For 13 crystals that contain strontium, we calculate the transverse speed of sound, longitudinal speed of sound and mean nearest-neighbour distance with PBEsol, running the calculations in the unnamed plane-wave code, and collect the results in the table below.

| crystal | transverse speed of sound (km/s) | longitudinal speed of sound (km/s) | mean nearest-neighbour distance (Å) |
|---|---|---|---|
| SrCaTe2 (P4/mmm) | 2.223 | 3.826 | 3.230 |
| SrIn2Ag (P4/mmm) | 1.665 | 3.200 | 3.080 |
| SrSi2 (CdI2 type) | 3.193 | 5.522 | 2.648 |
| SrBiIO2 (Cmcm) | 1.847 | 3.271 | 2.528 |
| SrBiClO2 (Cmcm) | 1.632 | 3.286 | 2.456 |
| SrCu2SiS4 (I-42m) | 2.325 | 4.857 | 2.282 |
| BaSrHf2O6 (P4/mmm) | 3.592 | 6.205 | 2.229 |
| SrSn2PbO6 (P4/mmm) | 3.414 | 6.018 | 2.198 |
| Sr3Zr2RuO9 (P-3m1) | 3.902 | 7.111 | 2.169 |
| SrCaTa2O6 (P4/mmm) | 3.051 | 6.227 | 2.160 |
| Sr2CuTeO6 (I4/m) | 2.824 | 5.582 | 2.077 |
| Sr2AlO4 (I4/mmm) | 3.490 | 6.381 | 2.075 |
| SrGa2Ge2O8 (P-3) | 2.654 | 5.478 | 1.812 |

No crystal here has a mean nearest-neighbour distance above that of SrCaTe2, 3.230 Å, and none falls below that of SrGa2Ge2O8, 1.812 Å. The table shows an opposing tendency: a higher longitudinal speed of sound usually goes with a smaller mean nearest-neighbour distance. The trend does not hold for BaSrHf2O6 and SrGa2Ge2O8. The longitudinal speed of sound of BaSrHf2O6 (6.205 km/s) exceeds that of SrGa2Ge2O8 (5.478 km/s), while the mean nearest-neighbour distance of BaSrHf2O6 (2.229 Å) is larger than the 1.812 Å of SrGa2Ge2O8. Another exception involves SrCaTe2 and SrBiIO2. The longitudinal speed of sound of SrCaTe2 is higher, at 3.826 km/s compared with 3.271 km/s, but its mean nearest-neighbour distance is larger: 3.230 Å versus 2.528 Å. With a longitudinal speed of sound of 5.522 km/s against 5.582 km/s, SrSi2 and Sr2CuTeO6 look alike, yet their mean nearest-neighbour distances differ clearly: 2.648 Å for SrSi2, 2.077 Å for Sr2CuTeO6.